Below are the minimum optical phonon frequency and bulk modulus of 11 crystals that contain tellurium. We calculated them with optB88-vdW, using CP2K.

| crystal | structure | min. optical phonon at Γ (cm⁻¹) | bulk modulus (GPa) |
|---|---|---|---|
| Cd4Te3S | Pm-3m | -79.42 | 52.4 |
| WTe2 | R3m | 116.86 | 36.8 |
| BiSbTe2Se | R3m | 40.57 | 30.4 |
| MoTeSe | P6_3mc | 20.36 | 42.8 |
| ZrWTe2S2 | P-6m2 | 21.80 | 42.0 |
| Y2Ge2Te5 | P-3m1 | -43.33 | 32.2 |
| WMoTe4 | P-6m2 | 19.39 | 36.6 |
| CuBiTeCl2 | Cmcm | -42.26 | 31.0 |
| PtSnTe4 | P-3m1 | 29.35 | 44.4 |
| LiTaTe2 | P6_3/mmc | 33.42 | 56.1 |
| Cd4TeSeS2 | P4mm | 23.89 | 44.0 |

Knowing the minimum optical phonon frequency of a crystal here does not help to guess its bulk modulus. The highest bulk modulus belongs to LiTaTe2, with 56.1 GPa. The lowest bulk modulus belongs to BiSbTe2Se, with 30.4 GPa.

Some frequencies in the table are negative. By convention these are imaginary frequencies. Where one appears, the structure is not stable in this form.